Worked example: density and volume per atom of crystals that contain lead

For 6 crystals that contain lead, the density and volume per atom are given in the following table. The values were obtained from calculations with PBEsol+D4 in the unnamed plane-wave code. No calculation is needed for the mean atomic mass, since it follows from the formula of each crystal.

| crystal | structure | density (g/cm³) | volume per atom (Å³) | mean atomic mass (u) |
|---|---|---|---|---|
| PbTe | rock salt | 8.522 | 32.62 | 167.40 |
| PbF2 | fluorite | 8.002 | 16.96 | 81.73 |
| PbTe | CsCl type | 9.549 | 29.11 | 167.40 |
| PbS | rock salt | 7.899 | 25.15 | 119.63 |
| PbSe | rock salt | 8.559 | 27.76 | 143.09 |
| CsPbBr3 | cubic perovskite | 4.833 | 39.84 | 115.96 |

A higher density mostly goes with a higher mean atomic mass in this table, but not in every case. Not all crystals follow the trend, as PbF2 and PbS show. The density is higher for PbF2 (8.002 g/cm³ versus 7.899 g/cm³), but the mean atomic mass of PbF2, 81.73 u, is lower than that of PbS, 119.63 u.